This table gives the minimum direct gaps of 8 crystals of two elements. The figures were calculated, using HSE06 within VASP. We take the structures as relaxed with PBEsol, a separate method from the one behind the tabulated values. The mean atomic mass is simply read off from the formula of each crystal, not obtained from the calculations.

```
crystal,structure,mean atomic mass (u),minimum direct gap (eV)
ScF3,R-3c,25,8.84
NaF,rock salt,21,8.50
ZrO2,Pca2_1,41,5.72
In5Cl9,R-3c,64,3.64
BaSe,rock salt,108,3.02
BAs,wurtzite,43,3.02
SiSn,P6_3mc,73,0.97
TiGe,zinc blende,60,0.66
```

For the minimum direct gap, the extremes are ScF3 (8.84 eV) and TiGe (0.66 eV), the former being the largest and the latter the smallest. There is a tendency, rather than a strict rule, for a larger minimum direct gap to accompany a lower mean atomic mass. Compare BaSe with TiGe. The minimum direct gap is 3.02 eV for BaSe and 0.66 eV for TiGe, so BaSe has the larger minimum direct gap, but its mean atomic mass is higher: 108 u against 60 u.